For 13 crystals that contain silicon, the densities of states near the Fermi level were calculated with PBE using VASP 6.6.1, and the values are given below. Relaxation of the crystal structures was carried out earlier with PBEsol. The mean atomic mass is included for reference and follows from the formula rather than from the calculations.

| crystal | DOS within 0.2 eV of the Fermi level (states/eV per atom) | mean atomic mass (u) |
|---|---|---|
| CoNiRuSi6 (P3m1) | 0.347 | 43.0 |
| PtSi (Pnma) | 0.232 | 111.6 |
| CoNiSi2 (P2_1) | 0.402 | 43.4 |
| ZnSiP2 (P3m1) | 0.221 | 38.9 |
| HgSiBi2 (P3m1) | 0.517 | 161.7 |
| Pd3Ru3Si2Ge (P-6) | 0.890 | 83.5 |
| WSiGe (Cm) | 0.150 | 94.9 |
| TiMoSi4 (F222) | 0.362 | 42.7 |
| TiSiGe (F222) | 0.365 | 49.5 |
| SiGe (Iba2) | 0.138 | 50.4 |
| NbWSi2Ge2 (Cm) | 0.272 | 79.7 |
| ZrHfTi2Si4 (Pm) | 0.283 | 59.7 |
| Mo3Si (Pm-3n) | 0.489 | 79.0 |

The lowest density of states near the Fermi level was calculated for SiGe and the highest for Pd3Ru3Si2Ge, with values of 0.138 states/eV per atom and 0.890 states/eV per atom respectively. The values show no evident connection between the density of states near the Fermi level and the mean atomic mass.